# The formation energy, density and mean nearest-neighbour distance of some crystals of space group P-6m2

The table gives calculated values for 14 crystals of space group P-6m2. It shows the formation energy, density and mean nearest-neighbour distance. We used PBEsol in VASP for all of them.

```
crystal,formation energy (eV/atom),density (g/cm³),mean nearest-neighbour distance (Å)
W3Mo5N8,-0.54,11.985,2.1489
MgMoN2,-0.63,6.224,2.1044
La3PbAs3S,-0.99,5.612,2.8805
AlAgAu4,-0.15,15.308,2.6728
Ti2V,0.09,5.307,2.6049
Fe2SeS,-0.26,7.248,2.3110
BaSrHf2S6,-1.78,5.427,2.6834
NbW2C3,-0.07,11.248,2.0912
AlWN2,-0.55,10.410,2.1146
TaInS2,-0.94,7.368,2.5393
ZrHfSO,-1.99,9.224,2.4156
Sc2AgSiN4,-0.86,4.772,1.9628
Al3Hg,0.08,6.499,2.8422
MgGeN2,-0.27,4.719,2.0219
```

The highest density belongs to AlAgAu4, with 15.308 g/cm³. The lowest density belongs to MgGeN2, with 4.719 g/cm³. In this table, the density and the formation energy do not seem to be related. The 3 crystals that contain tungsten have a mean density of 11.214 g/cm³. For the rest, the mean is 7.064 g/cm³.